### Values of maximum atomic spin moment and density of states near the Fermi level in crystals that contain cobalt

For 8 crystals that contain cobalt, we calculated the maximum atomic spin moment and density of states near the Fermi level with PBEsol, using GPAW. The results are collected in the table below. The mean atomic mass listed alongside is simply derived from each formula.

```
crystal,structure,mean atomic mass (u),max. spin moment of an atom (μB),DOS within 0.2 eV of the Fermi level (states/eV per atom)
FeCoO2,P4/mmm,36.69,3.634,0.866
Fe3CoNi2,P3m1,57.31,2.617,0.866
FeCoNi,Amm2,57.82,2.367,0.938
Co2Ni3Pd2Pt,Pmm2,87.73,1.868,1.420
AlCoRh,Pmmm,62.94,1.802,0.851
Co5Ru,C2/m,65.96,1.678,1.496
CdCoSe2,R3m,82.32,1.582,0.666
CaCoNiSb2,I-4m2,80.24,0.548,0.814
```

The maximum atomic spin moment is largest for FeCoO2 (3.634 μB) and smallest for CaCoNiSb2 (0.548 μB). On the whole, the maximum atomic spin moment falls as the mean atomic mass rises. The trend does not hold for Co2Ni3Pd2Pt and Co5Ru. Although the mean atomic mass of Co2Ni3Pd2Pt is higher (87.73 u versus 65.96 u), its maximum atomic spin moment (1.868 μB) is larger than that of Co5Ru (1.678 μB). The 3 crystals that contain iron have a mean maximum atomic spin moment of 2.873 μB, compared with 1.496 μB for the rest.